**Results for crystals of space group R-3m: density of states near the Fermi level and mean nearest-neighbour distance**

Below you find the density of states near the Fermi level and mean nearest-neighbour distance for 12 crystals of space group R-3m. The numbers are calculated values. We used LDA in Quantum ESPRESSO 7.5.

| crystal | DOS within 0.2 eV of the Fermi level (states/eV per atom) | mean nearest-neighbour distance (Å) |
|---|---|---|
| ScBN2 | 0.021 | 1.954 |
| ScAlSiO | 0.130 | 2.090 |
| CoNiSi4 | 0.171 | 2.273 |
| ZrHfN2 | 0.304 | 2.234 |
| Ti2CN | 0.317 | 2.108 |
| ZrNb3C4 | 0.323 | 2.229 |
| InAg | 0.326 | 2.895 |
| ZrTiN2 | 0.376 | 2.154 |
| ZrMoSi2 | 0.636 | 2.514 |
| NiCu | 0.803 | 2.441 |
| TiMo | 1.165 | 2.625 |
| NiRu | 1.248 | 2.534 |

Crystals with a larger mean nearest-neighbour distance tend to have a higher density of states near the Fermi level as well. The tendency does not always hold. For CoNiSi4 the mean nearest-neighbour distance is 2.273 Å, for ZrTiN2 it is 2.154 Å. The density of states near the Fermi level of CoNiSi4 is 0.171 states/eV per atom, which is lower than the 0.376 states/eV per atom of ZrTiN2.

ZrMoSi2 (2.514 Å) and NiRu (2.534 Å) are nearly level in the mean nearest-neighbour distance. In the density of states near the Fermi level they are clearly apart, at 0.636 states/eV per atom and 1.248 states/eV per atom. The mean nearest-neighbour distance spans a range from 1.954 Å for ScBN2 to 2.895 Å for InAg.